The table lists the volume per atom and lattice thermal conductivity at 300 K of 6 crystals that contain phosphorus, all calculated with r2SCAN in the unnamed plane-wave code.

\begin{tabular}{lrrr}
\hline
crystal & structure & volume per atom (Å³) & lattice thermal conductivity at 300 K (W/(m K)) \\
\hline
Ga2InSb2P & P3m1 & 27.926 & 8.7 \\
AlIn2As2P & Cm & 25.531 & 20.2 \\
In7As6P & R3m & 28.095 & 22.0 \\
Ga5SbAsP3 & R3m & 22.357 & 22.5 \\
Al2GaInP4 & P-4m2 & 21.674 & 33.1 \\
AlIn2AsP2 & P3m1 & 24.763 & 35.8 \\
\hline
\end{tabular}

In general, the lattice thermal conductivity at 300 K is lower where the volume per atom is larger, though not in every case. In7As6P and Ga2InSb2P go against the tendency. With 28.095 Å³ against 27.926 Å³, the volume per atom of In7As6P is larger, while its lattice thermal conductivity at 300 K, 22.0 W/(m K), is higher than that of Ga2InSb2P, 8.7 W/(m K). The volume per atom hardly separates Ga2InSb2P from In7As6P (27.926 Å³ against 28.095 Å³). Their lattice thermal conductivities at 300 K, 8.7 W/(m K) and 22.0 W/(m K), differ clearly.